**Computed band gap and mean nearest-neighbour distance of sheets that contain bismuth**

For this part of the report, 13 sheets that contain bismuth were calculated with WC in SIESTA, and their band gap and mean nearest-neighbour distance are given in the table.

\begin{tabular}{lrr}
\hline
crystal & band gap (eV) & mean nearest-neighbour distance (Å) \\
\hline
Bi2Br3Cl3 & 3.13 & 2.79 \\
BiSbCl6 & 2.86 & 2.69 \\
BiSbBr6 & 2.61 & 2.84 \\
BiSbI6 & 2.34 & 3.04 \\
PbBi2Te4 & 1.07 & 3.13 \\
Bi4Te3Se2S & 0.91 & 2.98 \\
MnBi2Te4 & 0.88 & 2.98 \\
CdBi2Te4 & 0.85 & 3.04 \\
BiSbS3 & 0.83 & 2.75 \\
BiSbTe3 & 0.81 & 3.06 \\
NiBi2Te4 & 0.00 & 2.90 \\
TaBiSe4 & 0.00 & 2.64 \\
NbBiSe4 & 0.00 & 2.65 \\
\hline
\end{tabular}

No clear relation between band gap and mean nearest-neighbour distance could be seen in this table. The 3 crystals that contain selenium had a mean band gap of 0.30 eV, while the mean for the remaining crystals was 1.54 eV.